### Crystals that contain tellurium and their calculated effective hole mass, effective electron mass and band gap

The table below lists the effective hole mass, effective electron mass and band gap of 11 crystals that contain tellurium, all calculated with r2SCAN+rVV10 in VASP.

| crystal | hole mass (mₑ) | electron mass (mₑ) | band gap (eV) |
|---|---|---|---|
| PbTeO3 (P2_1/m) | 2.3 | 1.77 | 2.61 |
| Sc4GeTe7 (P-3m1) | 0.4 | 0.66 | 0.67 |
| MgTe (wurtzite) | 0.5 | 0.19 | 3.15 |
| W2MoTe6 (P3m1) | 1.3 | 0.79 | 0.94 |
| ScGaTeSe2 (R3m) | 0.6 | 0.35 | 0.44 |
| Bi4Sb2Te8S (C2/m) | 0.2 | 0.12 | 0.41 |
| ScInTe3 (Cmc2_1) | 0.4 | 0.48 | 0.74 |
| GeSnTeSe (Pmc2_1) | 0.3 | 0.23 | 0.56 |
| GeBiSbTe4 (C2/m) | 0.1 | 0.11 | 0.53 |
| Pb4As2Te2S5 (R-3m) | 0.3 | 0.20 | 0.39 |
| Te2C (rutile) | 0.5 | 0.61 | 0.81 |

At one end of the range sits MgTe, whose band gap is 3.15 eV, and at the other end sits Pb4As2Te2S5, with 0.39 eV. On the whole, crystals with a larger band gap also tend to have a larger effective hole mass, although the trend is not without exceptions. ScInTe3 and ScGaTeSe2 run against this tendency. Although the band gap of ScInTe3 is larger, 0.74 eV as against 0.44 eV, its effective hole mass (0.4 mₑ) is smaller than that of ScGaTeSe2 (0.6 mₑ). GeBiSbTe4 and Pb4As2Te2S5 also go against the tendency: GeBiSbTe4 has the larger band gap (0.53 eV against 0.39 eV), yet its effective hole mass is smaller than that of Pb4As2Te2S5 (0.1 mₑ against 0.3 mₑ).